For 15 point defects in crystals that contain mercury, we calculated the gap between filled and empty levels and defect formation energy with PBEsol in GPAW, and the results are gathered in the table below.

```
crystal,crystal structure,defect,gap between filled and empty levels (eV),defect formation energy (eV)
ZnHg2Te3,C2,"Li interstitial, cell of 25 atoms",0.00,-0.6
Mg2ZnHg2Te5,Cm,"Mg interstitial, cell of 31 atoms",0.79,-0.3
ZnHg2Te2S,Imm2,"Te-on-S antisite, cell of 30 atoms",0.00,0.2
CdHgSnS4,I-4,"Sn-on-Hg antisite, cell of 35 atoms",0.56,0.4
CdHg3Te3Se,Pmm2,"Cd interstitial, cell of 33 atoms",0.00,1.1
MgZn3HgS5,R3m,"Hg-on-Zn antisite (site 3 of 3), cell of 30 atoms",0.89,1.2
CdHgS2,P3m1,"S interstitial, cell of 37 atoms",0.03,1.2
Zn2Hg3Te4Se,R3m,"Cu interstitial, cell of 31 atoms",0.00,1.4
Hg4TeS3,P-43m,"Hg vacancy, cell of 31 atoms",0.00,1.8
HgZnTe2,R3m,"Zn vacancy, cell of 27 atoms",0.00,1.9
HgCdTe2,R3m,"Hg-on-Te antisite (next to 1 Cd and 3 Hg), cell of 28 atoms",0.00,2.0
Cd2HgTe2Se,P3m1,"Hg-on-Se antisite, cell of 24 atoms",0.00,2.5
MgHgS2,R3m,"S vacancy (next to 1 Hg and 3 Mg), cell of 27 atoms",1.17,2.6
Zn5HgTe6,P3m1,"Zn-on-Te antisite (site 3 of 6), cell of 36 atoms",0.00,3.4
Zn3HgS4,P3m1,"S vacancy (site 6 of 8), cell of 47 atoms",0.88,3.8
```

For the defect formation energy, the two extremes are the S vacancy in Zn3HgS4, at 3.8 eV, and the Li interstitial in ZnHg2Te3, at -0.6 eV. Knowing the defect formation energy of a crystal here tells us little about its gap between filled and empty levels. We treat the defects as neutral, and we take the pure elements as the reservoir for atoms that are added or removed.